Table of effective electron mass and lattice parameter a for crystals of space group P3m1 that contain sulfur

For each of 9 crystals of space group P3m1 that contain sulfur, the table records the effective electron mass and lattice parameter a as calculated with r2SCAN+D3(BJ) in GPAW.

```
crystal     electron mass (mₑ)  a (Å)
CdHgSeS                  0.045   4.25
Ga4In4Se7S               0.165   3.86
Ga2In2Se3S               0.158   3.84
Ga4TeSe2S                0.177   3.80
GaIn3S4                  0.190   3.79
Ga3InSe3S                0.181   3.77
ZrSnSe2S2                0.451   3.73
ZnBeS2                   0.635   3.60
Mo2Se3S                  0.710   3.27
```

In this table the largest lattice parameter a belongs to CdHgSeS (4.25 Å) and the smallest to Mo2Se3S (3.27 Å). The effective electron mass and the lattice parameter a broadly move in opposite directions: where the former is larger, the latter is usually smaller. Compared with Ga2In2Se3S, Ga4In4Se7S has the larger effective electron mass (0.165 mₑ against 0.158 mₑ) and yet the larger lattice parameter a (3.86 Å against 3.84 Å).